The values of density and mean nearest-neighbour distance below were calculated, not measured. They cover 11 crystals of space group P4/mmm that contain rhodium and were obtained with MACE-MPA-0 in MACE 0.3.16. Unlike the other columns, the mean atomic mass follows from the formula and was not calculated.

```
crystal   density (g/cm³)  mean atomic mass (u)  mean nearest-neighbour distance (Å)
Al4CuRh              4.57                    46                                 2.53
Al4RhRu3             7.86                    64                                 2.60
TiAlRh2              8.21                    70                                 2.64
NiRh                10.53                    81                                 2.60
Al2PtRh             10.37                    88                                 2.63
RhMo                11.13                    99                                 2.74
RhRu                12.05                   102                                 2.70
PdRh                11.79                   105                                 2.74
TaNbRh6             12.41                   111                                 2.76
CeIn5Rh              8.09                   117                                 2.93
Pt3Rh               18.67                   172                                 2.76
```

As a tendency, a higher density goes with a higher mean atomic mass. One exception involves RhMo and CeIn5Rh. Of the two, RhMo has the higher density, 11.13 g/cm³ to 8.09 g/cm³. Its mean atomic mass, at 99 u, is lower than the 117 u of CeIn5Rh. CeIn5Rh is less dense than RhMo, although its atoms are heavier. Its atoms take up more room, with 23.963 Å³ per atom against 14.832 Å³. Density is mean atomic mass over volume per atom, so the larger volume accounts for the difference.